**Table of change in volume per atom, distance to the site's neighbours and density of states near the Fermi level for point defects in crystals that contain germanium**

Listed below are 7 point defects in crystals that contain germanium with their change in volume per atom, distance to the site's neighbours and density of states near the Fermi level, all calculated in VASP with rev-vdW-DF2.

```
crystal	crystal structure	defect	change in volume (%)	mean distance to neighbours (Å)	DOS within 0.4 eV of the Fermi level (states/eV per atom)
GeSn3C2	P3m1	8.33% B	0.30	2.29	0.142
Si2Ge5Sn	P3m1	Sb-doped, cell of 32 atoms	0.38	2.67	0.191
GeSnPbC	R3m	25% Ga	-0.47	2.64	0.245
GeSnSe4	P2/m	As-doped, cell of 24 atoms	3.50	2.62	0.322
GaGe2SbTe5	P3m1	Zn-doped, cell of 36 atoms	-1.14	3.02	0.350
InGe2SbTe5	P3m1	5% Bi	-0.19	2.88	0.358
GeSn	Fmmm	10% Zn, +3% biaxial strain in the (001) plane	-1.53	2.81	0.445
```

Where the density of states near the Fermi level is higher, the distance to the site's neighbours is usually larger as well. Compared with Sb-doped Si2Ge5Sn, As-doped GeSnSe4 has the higher density of states near the Fermi level (0.322 states/eV per atom against 0.191 states/eV per atom) and still the smaller distance to the site's neighbours (2.62 Å against 2.67 Å). At 3.02 Å, the distance to the site's neighbours of Zn-doped GaGe2SbTe5 is the largest in the table. That of GeSn3C2 with 8.33% B, at 2.29 Å, is the smallest.